Distance to the site's neighbours, substitution energy and change in volume per atom for a set of tungsten-doped crystals

Each row is one of 17 tungsten-doped crystals. The columns give the distance to the site's neighbours, substitution energy and change in volume per atom. These were calculated in MACE 0.3.16 with MACE-MPA-0.

```json
[
  {"crystal": "Ta3Au", "crystal structure": "Pm-3n", "defect": "W-doped, cell of 32 atoms", "mean distance to neighbours (Å)": 3.000, "substitution energy (eV)": 0.215, "change in volume (%)": -0.41},
  {"crystal": "Nb3Ga", "crystal structure": "Pm-3n", "defect": "W-doped, cell of 32 atoms", "mean distance to neighbours (Å)": 2.982, "substitution energy (eV)": 0.070, "change in volume (%)": -0.39},
  {"crystal": "TaNbRu2", "crystal structure": "P4/mmm", "defect": "W-doped, cell of 32 atoms", "mean distance to neighbours (Å)": 2.806, "substitution energy (eV)": 0.833, "change in volume (%)": -1.00},
  {"crystal": "ZrPd7As2", "crystal structure": "I4/mmm", "defect": "W-doped, cell of 50 atoms", "mean distance to neighbours (Å)": 2.802, "substitution energy (eV)": 3.511, "change in volume (%)": -0.67},
  {"crystal": "Pd", "crystal structure": "fcc", "defect": "W-doped, cell of 27 atoms", "mean distance to neighbours (Å)": 2.746, "substitution energy (eV)": -1.108, "change in volume (%)": -0.69},
  {"crystal": "Ru7Mo", "crystal structure": "Cmm2", "defect": "W-doped, cell of 32 atoms", "mean distance to neighbours (Å)": 2.721, "substitution energy (eV)": -0.025, "change in volume (%)": 0.12},
  {"crystal": "V5Mo", "crystal structure": "P-3m1", "defect": "W-doped, cell of 36 atoms", "mean distance to neighbours (Å)": 2.630, "substitution energy (eV)": -0.101, "change in volume (%)": 0.80},
  {"crystal": "ZrTaB4", "crystal structure": "P6/mmm", "defect": "W-doped, cell of 24 atoms", "mean distance to neighbours (Å)": 2.508, "substitution energy (eV)": 3.008, "change in volume (%)": -1.79},
  {"crystal": "Ni", "crystal structure": "fcc", "defect": "W-doped, cell of 27 atoms", "mean distance to neighbours (Å)": 2.507, "substitution energy (eV)": -0.272, "change in volume (%)": 1.65},
  {"crystal": "Ta2NbP3", "crystal structure": "Amm2", "defect": "W-doped, cell of 30 atoms", "mean distance to neighbours (Å)": 2.474, "substitution energy (eV)": 0.906, "change in volume (%)": -0.77},
  {"crystal": "Zr2HfTiN4", "crystal structure": "P2/m", "defect": "W-doped, cell of 32 atoms", "mean distance to neighbours (Å)": 2.261, "substitution energy (eV)": 3.044, "change in volume (%)": -1.18},
  {"crystal": "Nb4N3", "crystal structure": "I4/mmm", "defect": "W-doped, cell of 35 atoms", "mean distance to neighbours (Å)": 2.194, "substitution energy (eV)": 1.492, "change in volume (%)": -0.42},
  {"crystal": "MoC", "crystal structure": "WC type", "defect": "W-doped, cell of 36 atoms", "mean distance to neighbours (Å)": 2.186, "substitution energy (eV)": -0.072, "change in volume (%)": 0.02},
  {"crystal": "HfTi3C3N", "crystal structure": "R3m", "defect": "W-doped, cell of 32 atoms", "mean distance to neighbours (Å)": 2.181, "substitution energy (eV)": 1.110, "change in volume (%)": -0.12},
  {"crystal": "MoN", "crystal structure": "WC type", "defect": "W-doped, cell of 36 atoms", "mean distance to neighbours (Å)": 2.163, "substitution energy (eV)": 0.261, "change in volume (%)": -0.08},
  {"crystal": "ScN", "crystal structure": "rock salt", "defect": "W-doped, cell of 32 atoms", "mean distance to neighbours (Å)": 2.156, "substitution energy (eV)": 2.466, "change in volume (%)": -2.02},
  {"crystal": "Hf2Mo2C3", "crystal structure": "R3m", "defect": "W-doped, cell of 28 atoms", "mean distance to neighbours (Å)": 2.128, "substitution energy (eV)": 0.125, "change in volume (%)": 0.16}
]
```

The substitution energy and the change in volume per atom tend to move in opposite directions. A higher substitution energy mostly goes with a smaller change in volume per atom. W-doped MoN is an exception. Its substitution energy is higher than that of W-doped Pd (0.261 eV against -1.108 eV). But its change in volume per atom is larger: -0.08 % against -0.69 %.

The trend likewise fails for W-doped ZrPd7As2 and W-doped TaNbRu2. With 3.511 eV, W-doped ZrPd7As2 has a higher substitution energy than W-doped TaNbRu2 at 0.833 eV. But W-doped ZrPd7As2 has a larger change in volume per atom: -0.67 % against -1.00 %. Mean substitution energy of the 3 crystals that contain zirconium: 3.188 eV. Mean substitution energy of the others: 0.421 eV. The defects carry no charge. Their energies refer to the pure elements as the source and sink of atoms.